For 17 crystals of space group R-3 that contain oxygen I computed Poisson's ratio, volume per atom and Debye temperature at the MACE-MPA-0 level in MACE. The table gives the values. Unlike the other values, the mean atomic mass follows from the formula alone.

| crystal | Poisson's ratio | volume per atom (Å³) | elastic Debye temperature (K) | mean atomic mass (u) |
|---|---|---|---|---|
| TeSO6 | 0.1452 | 9.88 | 738.8 | 32 |
| SiSn3O8 | 0.2906 | 10.36 | 620.8 | 43 |
| Cd2SiGeO6 | 0.2913 | 10.13 | 577.9 | 42 |
| La4Al3GaO12 | 0.2765 | 11.41 | 568.4 | 45 |
| Nd2AlGaO6 | 0.2840 | 11.34 | 531.7 | 48 |
| ZrNiO3 | 0.3020 | 11.82 | 514.0 | 40 |
| La2ScAlO6 | 0.3235 | 12.25 | 490.7 | 45 |
| La2ZnSiO6 | 0.3142 | 11.59 | 477.9 | 47 |
| Zr7Pb2O16 | 0.3270 | 13.34 | 463.8 | 52 |
| CaSnO3 | 0.3026 | 13.85 | 463.4 | 41 |
| Li16Ta2P8O | 0.2366 | 15.90 | 429.7 | 27 |
| CaLa2SiO6 | 0.3406 | 12.58 | 421.2 | 44 |
| VPbB2O6 | 0.3214 | 11.60 | 398.9 | 38 |
| CaLa2MnO6 | 0.3562 | 13.43 | 369.6 | 47 |
| Pr2TiAlO6 | 0.4210 | 11.62 | 314.9 | 45 |
| La2MnCdO6 | 0.4180 | 13.34 | 259.4 | 54 |
| LaIrPb2O6 | 0.3559 | 15.51 | 225.9 | 84 |

The largest value of Poisson's ratio in this set, 0.4210, is that of Pr2TiAlO6. The smallest, 0.1452, is that of TeSO6. On the whole, a higher Debye temperature goes with a lower Poisson's ratio in this table. ZrNiO3 and Li16Ta2P8O are an exception. ZrNiO3 has the higher Debye temperature (514.0 K against 429.7 K). Yet its Poisson's ratio is higher, at 0.3020 against 0.2366.